**Computed lattice parameter a, elastic constant C13, elastic constant C33 and elastic constant C12 of crystals of space group I-4 that contain selenium**

The table lists lattice parameter a, elastic constant C13, elastic constant C33 and elastic constant C12 for 19 crystals of space group I-4 that contain selenium, calculated at the PET-OMAD-S level with UPET 0.3.1.

```json
[
  {"crystal": "CaGa2Se4", "a (Å)": 6.5854, "C13 (GPa)": 20, "C33 (GPa)": 23.6, "C12 (GPa)": 18.79},
  {"crystal": "In2HgSe4", "a (Å)": 5.8572, "C13 (GPa)": 23, "C33 (GPa)": 46.4, "C12 (GPa)": 20.45},
  {"crystal": "GaAgSiSe4", "a (Å)": 5.8152, "C13 (GPa)": 32, "C33 (GPa)": 53.5, "C12 (GPa)": 18.56},
  {"crystal": "ZnHgSnSe4", "a (Å)": 5.7870, "C13 (GPa)": 25, "C33 (GPa)": 47.9, "C12 (GPa)": 17.88},
  {"crystal": "AlPSe4", "a (Å)": 5.7778, "C13 (GPa)": 21, "C33 (GPa)": 33.9, "C12 (GPa)": 2.13},
  {"crystal": "MoSnSe4", "a (Å)": 5.7426, "C13 (GPa)": 12, "C33 (GPa)": 24.9, "C12 (GPa)": 10.94},
  {"crystal": "GeSnSe4", "a (Å)": 5.7417, "C13 (GPa)": 17, "C33 (GPa)": 31.6, "C12 (GPa)": 0.31},
  {"crystal": "Al2CdSe4", "a (Å)": 5.7406, "C13 (GPa)": 30, "C33 (GPa)": 52.1, "C12 (GPa)": 22.58},
  {"crystal": "Ga2CdSe4", "a (Å)": 5.7274, "C13 (GPa)": 29, "C33 (GPa)": 53.0, "C12 (GPa)": 22.46},
  {"crystal": "Ga2HgSe4", "a (Å)": 5.7208, "C13 (GPa)": 29, "C33 (GPa)": 53.3, "C12 (GPa)": 22.80},
  {"crystal": "AlInCdSe4", "a (Å)": 5.7186, "C13 (GPa)": 25, "C33 (GPa)": 46.8, "C12 (GPa)": 25.11},
  {"crystal": "GaAuSiSe4", "a (Å)": 5.7159, "C13 (GPa)": 35, "C33 (GPa)": 63.5, "C12 (GPa)": 23.21},
  {"crystal": "ZnIn2Se4", "a (Å)": 5.6815, "C13 (GPa)": 25, "C33 (GPa)": 48.1, "C12 (GPa)": 27.44},
  {"crystal": "AlAgSiSe4", "a (Å)": 5.6597, "C13 (GPa)": 31, "C33 (GPa)": 58.1, "C12 (GPa)": 23.81},
  {"crystal": "ZrZnCu2Se4", "a (Å)": 5.6272, "C13 (GPa)": 60, "C33 (GPa)": 82.9, "C12 (GPa)": 60.25},
  {"crystal": "MgCu2GeSe4", "a (Å)": 5.6203, "C13 (GPa)": 53, "C33 (GPa)": 82.9, "C12 (GPa)": 51.43},
  {"crystal": "GaCuSiSe4", "a (Å)": 5.5464, "C13 (GPa)": 36, "C33 (GPa)": 67.7, "C12 (GPa)": 25.10},
  {"crystal": "ZnGaInSe4", "a (Å)": 5.5321, "C13 (GPa)": 26, "C33 (GPa)": 53.0, "C12 (GPa)": 33.10},
  {"crystal": "ZnAlInSe4", "a (Å)": 5.5288, "C13 (GPa)": 25, "C33 (GPa)": 53.1, "C12 (GPa)": 31.81}
]
```

Among these crystals, CaGa2Se4 shows the largest lattice parameter a and ZnAlInSe4 the smallest, with 6.5854 Å and 5.5288 Å. Crystals with a larger lattice parameter a mostly have a lower elastic constant C12. The trend does not hold for CaGa2Se4 and GeSnSe4: with a larger lattice parameter a (6.5854 Å against 5.7417 Å), CaGa2Se4 has a higher elastic constant C12 (18.79 GPa against 0.31 GPa). Down the group, the lattice parameter a shows no steady trend: GaCuSiSe4 5.5464 Å, GaAgSiSe4 5.8152 Å, GaAuSiSe4 5.7159 Å.